For 19 crystals of three elements, mean nearest-neighbour distance and density were computed with MACE at the MACE-MPA-0 level and are collected below.

| crystal | structure | mean nearest-neighbour distance (Å) | density (g/cm³) |
|---|---|---|---|
| Hf3Ta3C4 | P3m1 | 2.20 | 13.2 |
| TiTaNi4 | F-43m | 2.52 | 10.0 |
| TiTaN | Cmmm | 2.09 | 10.3 |
| GaInSb2 | Pm | 2.74 | 5.4 |
| Si6GeSn | P3m1 | 2.41 | 3.3 |
| NaFe2O3 | P-3m1 | 2.15 | 4.5 |
| Ba2SO | P4/mmm | 3.04 | 4.7 |
| ReMoO6 | P4/mmm | 1.90 | 5.6 |
| SiGeO4 | P6_3 | 1.65 | 2.7 |
| MnTlF3 | cubic perovskite | 2.34 | 6.5 |
| Co4SiGe | P-6m2 | 2.33 | 8.3 |
| Ca3ZnO4 | P-6m2 | 2.23 | 3.3 |
| ZnTe2O5 | Pbcn | 1.94 | 5.4 |
| LaCuPb | P6_3/mmc | 2.95 | 8.8 |
| HfWO4 | Pc | 2.10 | 10.1 |
| Sn4Te3Se | P4/mmm | 3.11 | 6.2 |
| K3CoF6 | Fm-3m | 2.21 | 2.7 |
| RbTaO3 | cubic perovskite | 2.21 | 7.7 |
| Ce2TeO2 | I4/mmm | 2.58 | 6.9 |

We find the smallest mean nearest-neighbour distance for SiGeO4, 1.65 Å, and the largest for Sn4Te3Se, 3.11 Å. We see no systematic dependence of density on mean nearest-neighbour distance here. With a mean nearest-neighbour distance of 2.20 Å, Hf3Ta3C4 is close to K3CoF6 (2.21 Å). Their densities, however, are 13.2 g/cm³ and 2.7 g/cm³.